## Computed Debye temperature and volume per atom of crystals of three elements

The table below contains 13 crystals of three elements. For each of them it gives the Debye temperature and volume per atom, which were calculated with PET-OMAD-S using UPET.

```
crystal   structure  elastic Debye temperature (K)  volume per atom (Å³)
NbVC2          Imma                          724.7                  10.0
WMoSi4         Cmmm                          622.1                  13.3
TaNbAl6      P4/nmm                          503.4                  15.6
Ti3PbB        Pm-3m                          398.4                  16.1
TaNb2P3       P-3m1                          335.1                  15.9
ZrAlCu2     Heusler                          323.5                  14.7
Si5Ge6Pb         C2                          321.2                  22.6
In4As3N       P-43m                          255.3                  24.6
ZnIn2S4         I-4                          240.1                  23.4
ZrHfAu4        C2/m                          198.1                  18.1
In4Sb3As      P-43m                          198.0                  32.9
LuTlSe2        R-3m                          168.4                  26.7
La4PTe3       Pm-3m                          158.8                  31.2
```

The volume per atom ranges from 10.0 Å³ for NbVC2 to 32.9 Å³ for In4Sb3As. There is a tendency, with some exceptions, for the Debye temperature to be lower in crystals where the volume per atom is larger. Compare Ti3PbB with ZrAlCu2. Although Ti3PbB has the larger volume per atom (16.1 Å³, against 14.7 Å³ for ZrAlCu2), its Debye temperature of 398.4 K is higher than the 323.5 K of ZrAlCu2.